**Table of lattice parameter a, lattice parameter b and density for crystals of space group P1 that contain nitrogen**

Listed below are 9 crystals of space group P1 that contain nitrogen with their lattice parameter a, lattice parameter b and density, all calculated in SevenNet with SevenNet-0+D3(BJ).

| crystal | a (Å) | b (Å) | density (g/cm³) |
|---|---|---|---|
| Si3GeN4O2 | 4.93 | 5.2875 | 3.30 |
| Mg4Si3GeN8 | 5.04 | 5.3336 | 3.50 |
| Al5Ga3N8 | 5.06 | 5.4371 | 4.38 |
| Zn4Si3GeN8 | 5.06 | 5.2971 | 5.19 |
| SiGe3N4O2 | 5.07 | 5.4153 | 4.16 |
| Mg4SiGe2SnN8 | 5.19 | 5.5653 | 4.34 |
| Mg4Zr2SiSnN8 | 5.24 | 5.8805 | 4.24 |
| Mg4Hf2SiSnN8 | 5.25 | 5.8380 | 5.68 |
| Cd4Si3GeN8 | 5.30 | 5.4510 | 6.08 |

Cd4Si3GeN8 has the highest density in the table (6.08 g/cm³). The lowest belongs to Si3GeN4O2 (3.30 g/cm³). A higher density mostly goes with a larger lattice parameter a. Zn4Si3GeN8 has a higher density than Mg4Zr2SiSnN8 (5.19 g/cm³ against 4.24 g/cm³). Its lattice parameter a, at 5.06 Å, is nevertheless smaller than the 5.24 Å of Mg4Zr2SiSnN8.